Point defects in crystals that contain bismuth: maximum shift of a host atom, outward shift of the neighbours and defect formation energy

Here are calculated values for 12 point defects in crystals that contain bismuth, covering maximum shift of a host atom, outward shift of the neighbours and defect formation energy, obtained with SevenNet-0 using SevenNet 0.13.0.

| crystal | crystal structure | defect | max. shift of a host atom (Å) | mean outward shift of neighbours (Å) | defect formation energy (eV) |
|---|---|---|---|---|---|
| Ba2BiSbCl2O4 | Amm2 | Cl vacancy (21-fold site), cell of 29 atoms | 0.098 | -0.01 | 3.097 |
| Bi2Sb4Te9 | – | Sb-on-Te antisite (site 3 of 9), sheet, cell of 30 atoms | 0.107 | -0.05 | 0.707 |
| Li5Bi | R32 | Li vacancy (next to 3 Bi and 9 Li), cell of 23 atoms | 0.122 | -0.05 | 0.064 |
| Bi2SeO2 | I4/mmm | Bi vacancy, cell of 24 atoms | 0.193 | 0.19 | 3.383 |
| LiBiSe2 | R-3m | Li-on-Bi antisite, cell of 28 atoms | 0.229 | -0.05 | -0.469 |
| Li2NbBiO6 | R3 | Li-on-Nb antisite, cell of 40 atoms | 0.230 | 0.14 | 9.895 |
| Bi2Sb2Te5Se | Cm | Bi vacancy (next to 2 Se and 4 Te), cell of 29 atoms | 0.411 | 0.21 | 1.294 |
| Sc3BiTe3Se2S | – | Se vacancy (next to 2 Bi and 4 Sc), sheet, cell of 19 atoms | 0.426 | 0.03 | 2.096 |
| Rb3Bi | P6_3/mmc | Bi vacancy, cell of 23 atoms | 0.500 | 0.17 | -0.431 |
| Sc2AlBiO6 | R3 | Sc vacancy (site 1 of 2), cell of 39 atoms | 0.611 | 0.19 | 9.289 |
| Rh2Bi | antifluorite | Bi vacancy, cell of 23 atoms | 1.060 | -0.51 | 2.220 |
| TaNb2BiO10 | Amm2 | O vacancy (site 3 of 6), cell of 27 atoms | 2.569 | 0.02 | -1.108 |

In this table the outward shift of the neighbours and the maximum shift of a host atom show no clear relation to each other. The maximum shift of a host atom is largest for the O vacancy in TaNb2BiO10, at 2.569 Å, and smallest for the Cl vacancy in Ba2BiSbCl2O4, at 0.098 Å.

The defects are neutral, and their energies refer to atoms exchanged with the pure elements.